### Computed values of mean nearest-neighbour distance and band gap: crystals that contain scandium

Values of mean nearest-neighbour distance and band gap are given for 9 crystals that contain scandium. All were calculated with PBEsol in CP2K.

```
crystal,structure,mean nearest-neighbour distance (Å),band gap (eV)
ScInCu2O4,P312,1.92,1.06
LaScTa2O8,Cm,1.97,3.36
ScTaO4,I-4m2,1.98,2.73
Sc2Ti2O7,Fd-3m,1.98,2.25
LaScO3,C2/m,2.10,2.91
YScN2,P4/mmm,2.34,0.00
ScHfW2Mo2,Imm2,2.81,0.00
ScGa3,Cu3Au type,2.87,0.00
ScAg2,I4/mmm,2.89,0.00
```

The largest mean nearest-neighbour distance in the table belongs to ScAg2 (2.89 Å), the smallest mean nearest-neighbour distance to ScInCu2O4 (1.92 Å). The table shows a tendency for the mean nearest-neighbour distance to be smaller in crystals whose band gap is larger. An exception is LaScO3: its band gap is larger than that of ScInCu2O4 (2.91 eV against 1.06 eV), but its mean nearest-neighbour distance is larger (2.10 Å against 1.92 Å).